Here are the maximum zone-centre phonon frequency without LO shift and elastic constant C33 I got for 10 crystals of space group P3m1. All values were calculated in LAMMPS with EAM.

```
crystal    max. phonon at Γ, no LO shift (cm⁻¹)  C33 (GPa)
Ti2TaW3                                  311.43        343
Fe2Co5Ni3                                310.13        302
Fe2Co5Pt3                                305.28        302
Fe2Co5Pd3                                302.02        285
NiCu3Pt                                  294.21        184
Al3NiCuPt                                293.08        182
Co5CuAg6                                 275.01        221
FeCoPt                                   273.82        269
Ti3Ta2                                   271.37        207
NiAg                                     257.77        201
```

There was a general tendency for a higher maximum zone-centre phonon frequency without LO shift to go with a higher elastic constant C33. This did not hold for NiCu3Pt compared with FeCoPt. With a higher maximum zone-centre phonon frequency without LO shift of 294.21 cm⁻¹ against 273.82 cm⁻¹, NiCu3Pt still had a lower elastic constant C33, 184 GPa against 269 GPa. Of all the crystals in the table, Ti2TaW3 came out with the highest maximum zone-centre phonon frequency without LO shift, 311.43 cm⁻¹, while NiAg came out with the lowest maximum zone-centre phonon frequency without LO shift, 257.77 cm⁻¹.